### Point defects in crystals that contain antimony, calculated defect formation energy and density of states near the Fermi level

Below are defect formation energy and density of states near the Fermi level of 10 point defects in crystals that contain antimony. All values were calculated with PBE in VASP.

```
crystal       crystal structure                                                       defect  defect formation energy (eV)  DOS within 0.4 eV of the Fermi level (states/eV per atom)
InNi4Sb                   P-6m2   Ni vacancy (next to 2 In, 6 Ni and 3 Sb), cell of 35 atoms                        -0.273                                                       0.67
SrCu2Sb2                 P4/nmm                   Cu vacancy (5-fold site), cell of 29 atoms                         0.255                                                       0.33
Ga2SbAs                     R3m  As-on-Ga antisite (next to 1 As and 3 Sb), cell of 28 atoms                         1.488                                                       0.14
Cu3SbS4                   I-42m                           Cu-on-S antisite, cell of 32 atoms                         1.612                                                       0.36
Ag3Sb                      Pmmn                            Ag interstitial, cell of 33 atoms                         1.863                                                       0.26
GaInSbAs                    R3m                            Sb interstitial, cell of 29 atoms                         1.883                                                       0.15
In3Sb2P                    P3m1                   Sb vacancy (site 1 of 2), cell of 23 atoms                         1.923                                                       0.19
BaHfBiSb                    R3m                                 Sb vacancy, cell of 27 atoms                         2.803                                                       0.41
Hf2CuSb3                  P-4m2                   Sb vacancy (8-fold site), cell of 23 atoms                         3.028                                                       0.58
Sr2Pd4SbAs2P               P4mm                  Sr vacancy (17-fold site), cell of 29 atoms                         3.205                                                       0.51
```

The highest defect formation energy belongs to the Sr vacancy in Sr2Pd4SbAs2P (3.205 eV), the lowest defect formation energy to the Ni vacancy in InNi4Sb (-0.273 eV). Here density of states near the Fermi level says little about defect formation energy.